Calculated densities of states near the Fermi level for 9 crystals that contain ruthenium (PBEsol, VASP). Before these runs the structures were relaxed with a different method, PBE. Unlike the other columns, the mean atomic mass follows from the formula alone.

| crystal | mean atomic mass (u) | DOS within 0.2 eV of the Fermi level (states/eV per atom) |
|---|---|---|
| RhRu3 (Cmcm) | 102 | 1.05 |
| TaRu2 (cubic Laves) | 128 | 1.23 |
| Fe3RuN (C2) | 57 | 0.91 |
| ZrNb2Ru2N5 (Imm2) | 55 | 0.53 |
| TiRu (CsCl type) | 74 | 0.27 |
| HfTiNb3Ru5 (Pm) | 101 | 0.69 |
| CoRuSi4 (P4/mmm) | 45 | 0.44 |
| RuSi (CsCl type) | 65 | 0.12 |
| Pt2Ru3 (P-3m1) | 139 | 1.41 |

There is a general tendency here for a higher mean atomic mass to go with a higher density of states near the Fermi level. Against the trend, TiRu has a density of states near the Fermi level of 0.27 states/eV per atom, lower than the 0.91 states/eV per atom of Fe3RuN, even though its mean atomic mass of 74 u is higher than the 57 u of Fe3RuN. The highest density of states near the Fermi level in the table is that of Pt2Ru3 (1.41 states/eV per atom), the lowest that of RuSi (0.12 states/eV per atom).